# The density and volume per atom of crystals that contain tungsten from calculation

Calculations with SIESTA at the RPBE level supply the density and volume per atom of the 10 crystals that contain tungsten assembled in the table. The column of mean atomic masses derives from the formulas and not from the calculations.

| crystal | structure | density (g/cm³) | mean atomic mass (u) | volume per atom (Å³) |
|---|---|---|---|---|
| HfW2 | cubic Laves | 16.1 | 182.06 | 18.8 |
| NiW2 | fluorite | 14.4 | 142.12 | 16.3 |
| Re2WMo5 | P-4m2 | 13.4 | 129.50 | 16.0 |
| VWN2 | Imm2 | 11.2 | 65.70 | 9.7 |
| TaWMo2P4 | Pmm2 | 9.3 | 85.07 | 15.2 |
| TiWO4 | Pnc2 | 7.3 | 49.28 | 11.2 |
| WMo3O8 | Cmmm | 7.3 | 49.97 | 11.4 |
| WSnO5 | Pmn2_1 | 6.0 | 54.65 | 15.1 |
| Ti3WO8 | Cmmm | 5.7 | 37.95 | 11.1 |
| WS3 | ReO3 type | 4.4 | 70.00 | 26.3 |

At one end of the range of densities stands HfW2 with 16.1 g/cm³, at the other WS3 with 4.4 g/cm³. Taken together, the entries show the density growing with the mean atomic mass in most cases, so that a higher mean atomic mass mostly goes with a higher density. One departure from the trend concerns WS3 and TiWO4. Although the mean atomic mass of WS3 is higher, at 70.00 u compared with 49.28 u, its density is lower, 4.4 g/cm³ against 7.3 g/cm³. Since density is the mean atomic mass divided by the volume per atom, the lower density of WS3 relative to TiWO4 despite its heavier atoms is accounted for by their larger volume per atom, 26.3 Å³ against 11.2 Å³.